**Reading a table of crystals of space group P2_1/c: mean nearest-neighbour distance, density and formation energy**

Consider the following 9 crystals of space group P2_1/c. Their mean nearest-neighbour distance, density and formation energy were calculated using SevenNet at the SevenNet-l3i5 level, and the results are given in the table.

```
crystal  mean nearest-neighbour distance (Å)  density (g/cm³)  formation energy (eV/atom)
CoAgP4                                2.2421             5.14                     -0.1519
SiGeO4                                1.7951             5.18                     -2.0934
CoAgAs4                               2.3841             7.04                     -0.0803
ZrHfO4                                2.1009             7.09                     -3.4126
FeAsSe                                2.3443             7.27                     -0.3568
CoAgSb4                               2.5816             7.79                     -0.0645
HfGeO4                                1.9388             7.81                     -2.5101
Ag2Te                                 2.8971             8.09                     -0.0618
CoAgBi4                               2.6593            10.74                      0.0972
```

Of all the crystals listed, CoAgBi4 has the highest formation energy (0.0972 eV/atom) and ZrHfO4 the lowest (-3.4126 eV/atom). As a general tendency, where the mean nearest-neighbour distance is larger, the formation energy is higher too.

This does not hold for every pair. Although the mean nearest-neighbour distance of ZrHfO4 (2.1009 Å) is larger than that of SiGeO4 (1.7951 Å), the formation energy of ZrHfO4 is lower: -3.4126 eV/atom against -2.0934 eV/atom. The series CoAgP4 -0.1519 eV/atom, CoAgAs4 -0.0803 eV/atom, CoAgSb4 -0.0645 eV/atom, CoAgBi4 0.0972 eV/atom shows the formation energy growing steadily as one element is replaced by the next one down its group. The 3 crystals that contain oxygen have a mean formation energy of -2.6720 eV/atom, while the others average -0.1030 eV/atom.